## Density of states near the Fermi level and maximum zone-centre phonon frequency without LO shift for a set of crystals that contain lead

Below are 8 crystals that contain lead. Their density of states near the Fermi level and maximum zone-centre phonon frequency without LO shift come from PBE+D3(BJ) calculations run in CP2K.

| crystal | structure | DOS within 0.2 eV of the Fermi level (states/eV per atom) | max. phonon at Γ, no LO shift (cm⁻¹) |
|---|---|---|---|
| Ag2Pb3 | P-3m1 | 0.466 | 104.44 |
| GePb2C | P-4m2 | 0.286 | 412.51 |
| InPb2 | I4/mmm | 0.535 | 82.66 |
| Ge3Pb | P3m1 | 0.167 | 240.38 |
| LiAlPbAs2 | Pmmm | 0.465 | 345.03 |
| GePb4C3 | P-43m | 0.135 | 446.39 |
| GePb4C3 | P-4m2 | 0.186 | 486.93 |
| LaPb3 | Cu3Au type | 0.620 | 120.21 |

Crystals with a higher density of states near the Fermi level mostly have a lower maximum zone-centre phonon frequency without LO shift, though not in every case. One case against the tendency: GePb2C has a density of states near the Fermi level of 0.286 states/eV per atom and Ge3Pb one of 0.167 states/eV per atom, but the maximum zone-centre phonon frequency without LO shift of GePb2C (412.51 cm⁻¹) is higher than that of Ge3Pb (240.38 cm⁻¹). No crystal here has a maximum zone-centre phonon frequency without LO shift above that of GePb4C3 (P-4m2), which is 486.93 cm⁻¹, and none has one below that of InPb2, which is 82.66 cm⁻¹. Taking only the 3 crystals that contain carbon, the mean maximum zone-centre phonon frequency without LO shift comes to 448.61 cm⁻¹, against 178.54 cm⁻¹ for the remaining ones. A similar density of states near the Fermi level does not mean a similar maximum zone-centre phonon frequency without LO shift: Ag2Pb3 and LiAlPbAs2 have densities of states near the Fermi level of 0.466 states/eV per atom and 0.465 states/eV per atom but maximum zone-centre phonon frequencies without LO shift of 104.44 cm⁻¹ and 345.03 cm⁻¹.